Crystals of three elements: volumes per atom

The table gives volumes per atom of 14 crystals of three elements. These are calculated values, obtained with PET-MAD-S 1.6 in UPET 0.3.1. The calculations do not give the mean atomic mass. The formula fixes it.

| crystal | volume per atom (Å³) | mean atomic mass (u) |
|---|---|---|
| Y4GaN5 (R-3m) | 13.6 | 50 |
| Al3CuPt (P3m1) | 15.4 | 68 |
| Cs2TiF6 (P-3m1) | 18.2 | 48 |
| WMo5N6 (C2/m) | 10.0 | 62 |
| NbPtMo2 (P4/mmm) | 16.0 | 120 |
| Cs2SnCl6 (Fm-3m) | 31.9 | 66 |
| In2Bi3Sb (P-6m2) | 30.2 | 163 |
| TaVB2 (Amm2) | 10.2 | 63 |
| ZrTa4C5 (R-3m) | 11.5 | 88 |
| SnPbO2 (R3m) | 18.5 | 89 |
| LiAgCl3 (R3c) | 21.2 | 44 |
| HfTa2C3 (P-3m1) | 11.5 | 96 |
| TlPt5Pb (P4/mmm) | 18.5 | 198 |
| Cu2AgSn3 (R-3c) | 20.2 | 99 |

The volume per atom of Cs2SnCl6 is the largest in the set (31.9 Å³). The volume per atom of WMo5N6 is the smallest (10.0 Å³). In this table the volume per atom and the mean atomic mass show no clear relation. The 3 crystals that contain tantalum have a mean volume per atom of 11.1 Å³. The others average 19.4 Å³. With 18.2 Å³ and 18.5 Å³, Cs2TiF6 and TlPt5Pb match in volume per atom. In mean atomic mass they differ, at 48 u and 198 u.